Calculated values of density, mean nearest-neighbour distance and formation energy are tabulated for 16 crystals of space group I4_1/amd. The method is PET-OMat-S and the program UPET.

\begin{tabular}{lrrr}
\hline
crystal & density (g/cm³) & mean nearest-neighbour distance (Å) & formation energy (eV/atom) \\
\hline
Ti2N & 4.754 & 2.0553 & -1.35 \\
YGaN2 & 6.113 & 2.0663 & -0.83 \\
BaLi4N2 & 3.014 & 2.1060 & -0.44 \\
MgHfN2 & 8.488 & 2.2011 & -1.53 \\
CaHfN2 & 7.856 & 2.2254 & -1.55 \\
CaTi2S4 & 3.154 & 2.4771 & -1.48 \\
Pt4SiGe & 14.861 & 2.5096 & -0.55 \\
LaSi2 & 4.975 & 2.6229 & -0.66 \\
Tl2Ru & 11.268 & 2.6970 & 0.52 \\
LiGe & 4.104 & 2.7028 & -0.28 \\
WMo & 14.532 & 2.7486 & -0.01 \\
AgSbS2 & 5.669 & 2.7508 & -0.13 \\
BaGe2 & 5.443 & 2.8119 & -0.51 \\
AlAg & 6.612 & 2.8752 & -0.03 \\
Mg2Sc & 2.260 & 3.0751 & 0.00 \\
ThPb & 11.800 & 3.3194 & -0.24 \\
\hline
\end{tabular}

There is a general tendency for the mean nearest-neighbour distance to increase with the formation energy. Tl2Ru and ThPb go against this: Tl2Ru has the higher formation energy (0.52 eV/atom against −0.24 eV/atom), yet its mean nearest-neighbour distance is smaller (2.6970 Å against 3.3194 Å). At 0.52 eV/atom, the formation energy of Tl2Ru is the highest in the table. That of CaHfN2, −1.55 eV/atom, is the lowest. Averaged over the 5 crystals that contain nitrogen, the formation energy is −1.14 eV/atom, against −0.31 eV/atom for the rest.